**Crystals of the WC type: transverse speed of sound, basal-plane thermal expansion coefficient at 300 K, Young's modulus and bulk modulus**

Listed here are transverse speed of sound, basal-plane thermal expansion coefficient at 300 K, Young's modulus and bulk modulus for 12 crystals of the WC type. They were obtained from calculations with Quantum ESPRESSO at the PBEsol level.

| crystal | transverse speed of sound (km/s) | basal-plane thermal expansion coefficient at 300 K (×10⁻⁶/K) | Young's modulus (GPa) | bulk modulus (GPa) |
|---|---|---|---|---|
| LiMg | 2.723 | 24.1 | 25 | 25.5 |
| YTe | 2.464 | 11.1 | 97 | 67.0 |
| AlAg | 2.291 | 21.1 | 98 | 106.7 |
| AlCu | 3.068 | 20.3 | 141 | 125.0 |
| TiSe | 3.771 | 9.7 | 221 | 129.9 |
| CdPt | 1.843 | 15.9 | 141 | 168.1 |
| MoP | 4.432 | 5.3 | 366 | 239.1 |
| NbC | 3.705 | 6.7 | 282 | 287.3 |
| TaC | 3.218 | 6.0 | 380 | 311.3 |
| VN | 6.599 | 4.9 | 672 | 363.4 |
| TaN | 4.112 | 4.2 | 626 | 365.4 |
| IrRu | 3.211 | 5.2 | 473 | 371.1 |

There is a tendency for the Young's modulus to be lower in crystals whose basal-plane thermal expansion coefficient at 300 K is larger, with some exceptions. A counterexample is AlCu against YTe: its basal-plane thermal expansion coefficient at 300 K is larger (20.3 ×10⁻⁶/K against 11.1 ×10⁻⁶/K), but its Young's modulus of 141 GPa is higher than the 97 GPa of YTe. LiMg has the largest basal-plane thermal expansion coefficient at 300 K in this set (24.1 ×10⁻⁶/K). The smallest value is that of TaN (4.2 ×10⁻⁶/K).